Crystals of three elements, with calculated density, minimum direct gap and effective hole mass

Calculations with SCAN in VASP gave the density, minimum direct gap and effective hole mass shown here. The table contains 13 crystals of three elements.

```
crystal,structure,density (g/cm³),minimum direct gap (eV),hole mass (mₑ)
MgSiP2,I-42d,2.294,1.62,0.37
KAlF4,I-4m2,2.638,7.46,3.51
Si3GeO8,C2,2.798,5.42,2.47
Ca3SeS2,P-6m2,2.990,3.00,0.74
Al2InP3,I-4m2,3.297,2.11,0.32
Al3BN4,Cm,3.318,4.53,0.81
Y2CdS4,spinel,3.928,1.55,0.56
AgReS4,I4_1/amd,4.578,1.40,1.81
Si2SnC3,I-4m2,4.845,2.05,0.43
ZrSiO4,Pmn2_1,4.953,3.07,1.84
In2BN3,P3m1,6.330,0.48,0.25
LuSbO4,P2_12_12,8.076,2.26,1.67
ScAuO2,R-3m,8.252,2.03,0.36
```

KAlF4 has the largest effective hole mass, with 3.51 mₑ. In2BN3 has the smallest, with 0.25 mₑ. The minimum direct gap and the effective hole mass tend to rise together. Where the minimum direct gap is larger, the effective hole mass is mostly larger too. Against the trend, the effective hole mass of Al2InP3 is smaller than that of AgReS4, at 0.32 mₑ against 1.81 mₑ. This holds although the minimum direct gap of Al2InP3 is larger, at 2.11 eV against 1.40 eV.